**Table of ionisation energy, band gap and electron affinity for films with (11-20) faces**

For 11 films with (11-20) faces, the ionisation energy, band gap and electron affinity given here come from WC calculations run in GPAW. Before these calculations, all structures had been relaxed with r2SCAN.

\begin{tabular}{lrrrrr}
\hline
crystal & crystal structure & film & ionisation energy (eV) & band gap (eV) & electron affinity (eV) \\
\hline
Ca2TeSe(11-20) & R3m & 4.7 Å & 5.3 & 2.623 & 2.706 \\
Zn2BeSeS2(11-20) & P3m1 & 3.7 Å & 6.3 & 3.477 & 2.781 \\
Ga2AsN(11-20) & R3m & 3.6 Å & 5.4 & 2.214 & 3.165 \\
LuZnCuAs2(11-20) & P3m1 & 8.1 Å & 4.1 & 0.547 & 3.562 \\
InSb(11-20) & wurtzite & 9.2 Å & 4.7 & 1.081 & 3.614 \\
HgZnTe2(11-20) & R3m & 8.9 Å & 5.1 & 1.129 & 3.972 \\
Cd2PCl(11-20) & R3m & 6.5 Å & 5.4 & 1.381 & 4.009 \\
Al3AsPN(11-20) & P3m1 & 7.3 Å & 5.3 & 1.278 & 4.022 \\
In3AsP2(11-20) & P3m1 & 8.4 Å & 5.1 & 1.089 & 4.028 \\
GeSnTeSe(11-20) & R3m & 8.4 Å & 4.8 & 0.742 & 4.057 \\
B3AsP2(11-20) & P3m1 & 8.1 Å & 5.4 & 0.521 & 4.851 \\
\hline
\end{tabular}

The band gap of Zn2BeSeS2(11-20), 3.477 eV, is the largest band gap listed, while that of B3AsP2(11-20), 0.521 eV, is the smallest band gap. In general, the band gap is smaller where the electron affinity is larger.

Al3AsPN(11-20) and LuZnCuAs2(11-20) go against this tendency: Al3AsPN(11-20) has the larger electron affinity (4.022 eV against 3.562 eV), yet its band gap is larger (1.278 eV against 0.547 eV). The comparison of Cd2PCl(11-20) with InSb(11-20) gives one more exception. Although Cd2PCl(11-20) has the larger electron affinity of the two, 4.009 eV against 3.614 eV, its band gap of 1.381 eV is larger than the 1.081 eV found for InSb(11-20).